Below are the elastic constant C33, shear modulus and mean nearest-neighbour distance of 15 crystals that contain sulfur, all computed with Stillinger-Weber using LAMMPS 22 Jul 2025.

| crystal | C33 (GPa) | shear modulus (GPa) | mean nearest-neighbour distance (Å) |
|---|---|---|---|
| Cd3Hg5S8 (P3m1) | 113.4 | 29.9 | 2.5311 |
| Hg6Te3SeS2 (P31m) | 79.1 | 16.2 | 2.6195 |
| Zn3TeS2 (R3) | 131.1 | 35.4 | 2.4136 |
| Zn6Te2SeS3 (P3m1) | 125.4 | 35.4 | 2.4321 |
| ZnHg2S3 (P3m1) | 126.0 | 27.4 | 2.4326 |
| ZnHg2SeS2 (I-4m2) | 87.3 | 18.8 | 2.4669 |
| ZnHg3Te2S2 (P3m1) | 91.9 | 18.6 | 2.5385 |
| Zn3HgSeS3 (R3m) | 135.8 | 32.6 | 2.3968 |
| Hg5SeS4 (I-4m2) | 87.4 | 22.9 | 2.5480 |
| Cd2Hg6Te6SeS (R3m) | 72.8 | 17.2 | 2.6757 |
| Zn2Cd2TeSe2S (R3m) | 112.2 | 32.5 | 2.5066 |
| Zn5Hg2TeS6 (R3m) | 129.2 | 32.2 | 2.4026 |
| Hg3SeS2 (I-4m2) | 84.1 | 22.2 | 2.5560 |
| Zn2CdHgS4 (P3m1) | 132.1 | 32.6 | 2.3867 |
| Zn4Cd4SeS7 (P3m1) | 134.8 | 38.6 | 2.4150 |

Zn3HgSeS3 has the highest elastic constant C33 in the table, 135.8 GPa, and Cd2Hg6Te6SeS the lowest elastic constant C33, 72.8 GPa. A higher elastic constant C33 tends to go with a smaller mean nearest-neighbour distance. Cd3Hg5S8 goes against this: its elastic constant C33 is higher than that of ZnHg2SeS2 (113.4 GPa against 87.3 GPa), yet its mean nearest-neighbour distance is larger (2.5311 Å against 2.4669 Å). The 10 crystals that contain zinc have a mean elastic constant C33 of 120.6 GPa, the others one of 87.4 GPa.